I computed the maximum shift of a host atom, outward shift of the neighbours and defect formation energy of 7 point defects in crystals that contain tellurium at the PET-MAD-S 1.6+D3(BJ) level with UPET 0.3.1, and the table below summarizes the values.

```json
[
  {"crystal": "Bi2Sb4Te9", "crystal structure": "Cm", "defect": "Te vacancy (site 6 of 9), cell of 29 atoms", "max. shift of a host atom (Å)": 0.7, "mean outward shift of neighbours (Å)": -0.15, "defect formation energy (eV)": 1.80},
  {"crystal": "BiSb3Te6", "crystal structure": "Cm", "defect": "Te vacancy (site 4 of 6), cell of 29 atoms", "max. shift of a host atom (Å)": 0.5, "mean outward shift of neighbours (Å)": -0.11, "defect formation energy (eV)": 1.65},
  {"crystal": "Hg2TeSe", "crystal structure": "R3m", "defect": "Se vacancy, cell of 27 atoms", "max. shift of a host atom (Å)": 2.4, "mean outward shift of neighbours (Å)": -0.18, "defect formation energy (eV)": 1.36},
  {"crystal": "Zn2BeTeS2", "crystal structure": "Imm2", "defect": "Te-on-S antisite (next to 4 Zn), cell of 30 atoms", "max. shift of a host atom (Å)": 0.2, "mean outward shift of neighbours (Å)": 0.21, "defect formation energy (eV)": 1.31},
  {"crystal": "Sb4Te3S3", "crystal structure": "–", "defect": "Te vacancy (6-fold site), sheet, cell of 19 atoms", "max. shift of a host atom (Å)": 0.9, "mean outward shift of neighbours (Å)": -0.10, "defect formation energy (eV)": 1.27},
  {"crystal": "MgGaInTe4", "crystal structure": "I-4", "defect": "In-on-Ga antisite, cell of 35 atoms", "max. shift of a host atom (Å)": 0.1, "mean outward shift of neighbours (Å)": 0.15, "defect formation energy (eV)": -0.08},
  {"crystal": "BiSb3Te5Se", "crystal structure": "R3m", "defect": "Se-on-Te antisite (site 2 of 5), cell of 30 atoms", "max. shift of a host atom (Å)": 0.1, "mean outward shift of neighbours (Å)": -0.07, "defect formation energy (eV)": -0.11}
]
```

In general, the outward shift of the neighbours is smaller where the maximum shift of a host atom is larger, though not in every case. For the Te-on-S antisite in Zn2BeTeS2 and the Se-on-Te antisite in BiSb3Te5Se, the trend is reversed: the Te-on-S antisite in Zn2BeTeS2 has the larger maximum shift of a host atom of the two (0.2 Å and 0.1 Å), but the outward shift of the neighbours of the Te-on-S antisite in Zn2BeTeS2 (0.21 Å) is larger than that of the Se-on-Te antisite in BiSb3Te5Se (-0.07 Å). I find a mean outward shift of the neighbours of -0.11 Å for the 4 crystals that contain antimony, and 0.06 Å for the rest. Each defect is neutral. Atoms added or removed are exchanged with the pure elements, and the energies are given on that basis.